Data set on crystals of space group I-4m2: shear modulus and maximum zone-centre phonon frequency without LO shift

In the table, 18 crystals of space group I-4m2 are listed together with their shear modulus and maximum zone-centre phonon frequency without LO shift, obtained from SevenNet-l3i5 calculations performed in SevenNet. The mean atomic mass in the table is not a calculated result but follows from the chemical formula. Calculations of this kind do not show whether all of these crystals can be made, and some of them exist only on paper.

```
crystal,mean atomic mass (u),shear modulus (GPa),"max. phonon at Γ, no LO shift (cm⁻¹)"
ZrHfGe2O8,45.25,83,855.75
FeCoB2,34.10,92,638.94
Ti4PC,39.08,43,629.35
Si9C,26.48,48,624.98
ZrHf2TaN4,85.65,98,514.39
HfTiNiSi2,68.24,30,492.32
HfCoNiSi2,70.46,52,490.76
Al3SbAs2,58.76,27,354.43
Si2Ge3Pb,80.21,24,347.68
Al5Sb3As2,65.00,21,330.95
GdFeCoGe2,83.46,49,294.07
AlCuRu2,73.17,34,289.62
MgHg2Te2Se,126.61,12,240.72
MgHg2Te3,134.71,12,231.87
AlCuPt2,120.17,29,229.06
Ge4Sn,81.85,20,220.78
Co2PtIr,126.29,81,214.85
CdHg4Te5,155.28,12,133.96
```

The lowest maximum zone-centre phonon frequency without LO shift was calculated for CdHg4Te5, 133.96 cm⁻¹, whereas ZrHfGe2O8 reaches the highest maximum zone-centre phonon frequency without LO shift in the set, 855.75 cm⁻¹. The maximum zone-centre phonon frequencies without LO shift roughly run against the mean atomic masses, with the lower maximum zone-centre phonon frequencies without LO shift found mostly among the crystals of higher mean atomic mass. Compare ZrHf2TaN4 and Al5Sb3As2: the mean atomic mass is higher for ZrHf2TaN4 (85.65 u against 65.00 u), whereas the maximum zone-centre phonon frequency without LO shift of ZrHf2TaN4 is higher (514.39 cm⁻¹ against 330.95 cm⁻¹). This does not follow the tendency. Similarly, the results for ZrHfGe2O8 and Si9C do not fit the tendency. With 45.25 u and 26.48 u, respectively, the mean atomic mass is higher for ZrHfGe2O8, but the maximum zone-centre phonon frequency without LO shift of ZrHfGe2O8, 855.75 cm⁻¹, is higher than that of Si9C, 624.98 cm⁻¹. A mean maximum zone-centre phonon frequency without LO shift of 588.30 cm⁻¹ is obtained for the 4 crystals that contain hafnium, compared with 341.52 cm⁻¹ for the others.